**Computed volume per atom, basal-plane thermal expansion coefficient at 300 K, elastic constant C13 and transverse speed of sound of crystals of space group R-3m**

For 18 crystals of space group R-3m we calculated the volume per atom, basal-plane thermal expansion coefficient at 300 K, elastic constant C13 and transverse speed of sound with PET-OMAD-S in UPET 0.3.1, and the table collects the results.

| crystal | volume per atom (Å³) | basal-plane thermal expansion coefficient at 300 K (×10⁻⁶/K) | C13 (GPa) | transverse speed of sound (km/s) |
|---|---|---|---|---|
| Ca2NCl | 18.42 | 16 | 32.6 | 3.74 |
| TaNbC2 | 10.99 | 8 | 220.2 | 3.57 |
| RbScSe2 | 26.64 | 13 | 25.2 | 2.36 |
| CsBiS2 | 29.57 | 21 | 27.0 | 2.00 |
| KYO2 | 15.69 | 7 | 31.4 | 3.50 |
| CaSi2 | 21.87 | 6 | 26.1 | 4.27 |
| K3Cu3P2 | 22.42 | 55 | 20.6 | 1.89 |
| K4CdAs2 | 37.42 | 5 | 7.8 | 1.64 |
| ZrTiN2 | 10.54 | 8 | 181.4 | 4.53 |
| LuTlS2 | 23.80 | 6 | 40.1 | 1.54 |
| K4ZnP2 | 33.16 | 35 | 8.0 | 2.02 |
| LiRhO2 | 9.31 | 16 | 71.7 | 2.76 |
| RbBiS2 | 27.99 | 18 | 25.7 | 2.09 |
| NaInS2 | 20.77 | 19 | 24.7 | 2.69 |
| LiSbTe2 | 27.31 | 37 | 16.5 | 1.95 |
| Li3In2 | 18.42 | 29 | 6.0 | 2.18 |
| CaGe2 | 23.36 | 10 | 25.6 | 2.97 |
| Sr2NCl | 22.34 | 13 | 30.0 | 2.71 |

If you scan the transverse speed of sound column, the top value belongs to ZrTiN2 with 4.53 km/s and the bottom value to LuTlS2 with 1.54 km/s. Roughly speaking, the crystals with the larger volume per atom are the ones with the lower transverse speed of sound, though there are exceptions.

CaSi2 and LiRhO2 go against the trend. CaSi2 has the larger volume per atom of the two (21.87 Å³ versus 9.31 Å³), but its transverse speed of sound of 4.27 km/s is higher than the 2.76 km/s we get for LiRhO2. The same thing happens with K4ZnP2 and LuTlS2. K4ZnP2 has a larger volume per atom than LuTlS2 (33.16 Å³ versus 23.80 Å³), and still its transverse speed of sound is higher, 2.02 km/s compared with 1.54 km/s.